**Computed densities for crystals that contain selenium**

This report covers 16 crystals that contain selenium. Their densities were obtained from Stillinger-Weber calculations carried out in LAMMPS and are given in the following table. The mean atomic mass is included for reference. It is obtained from the formula and does not depend on the calculations.

\begin{tabular}{lrrr}
\hline
crystal & structure & mean atomic mass (u) & density (g/cm³) \\
\hline
Zn3SeS2 & P6\_3mc & 56.5 & 4.5 \\
Zn5TeSeS3 & P1 & 63.0 & 4.7 \\
Zn3Cd3Se2S4 & P3m1 & 68.3 & 4.9 \\
ZnCd5SeS5 & Cm & 72.2 & 4.9 \\
Zn4Cd2TeSe2S3 & Cm & 72.3 & 5.1 \\
Zn4TeSe2S & Amm2 & 72.4 & 5.1 \\
Zn2Cd4Se3S3 & Pm & 76.1 & 5.2 \\
Cd2SeS & Pm & 84.0 & 5.3 \\
Cd2SeS & Cc & 84.0 & 5.3 \\
Zn4CdTe2Se3 & R3m & 86.6 & 5.6 \\
Cd6TeSe2S3 & P3m1 & 88.0 & 5.4 \\
Cd4Te2SeS & I-42m & 102.0 & 5.7 \\
Cd4HgSe5 & R3m & 104.5 & 6.2 \\
Cd4Te3Se & Pm & 113.9 & 5.9 \\
Cd2Hg2TeSe3 & P3m1 & 123.8 & 7.0 \\
CdHgTeSe & P3m1 & 129.9 & 7.0 \\
\hline
\end{tabular}

The 3 crystals that contain mercury have a mean density of 6.7 g/cm³, compared with 5.2 g/cm³ for the others. The table shows a tendency for mean atomic mass and density to increase together, though not without exceptions. One departure from the trend concerns Cd6TeSe2S3 and Zn4CdTe2Se3. With a mean atomic mass of 88.0 u, Cd6TeSe2S3 lies above Zn4CdTe2Se3 at 86.6 u, but its density, 5.4 g/cm³, is lower than that of Zn4CdTe2Se3, 5.6 g/cm³. The atoms of Cd6TeSe2S3 are heavier than those of Zn4CdTe2Se3. They also occupy more space (27.1 Å³ against 25.8 Å³ per atom), and this accounts for the lower density of Cd6TeSe2S3. It should be stated that calculations of this kind do not establish whether all of these crystals can be made, and some of them exist only on paper.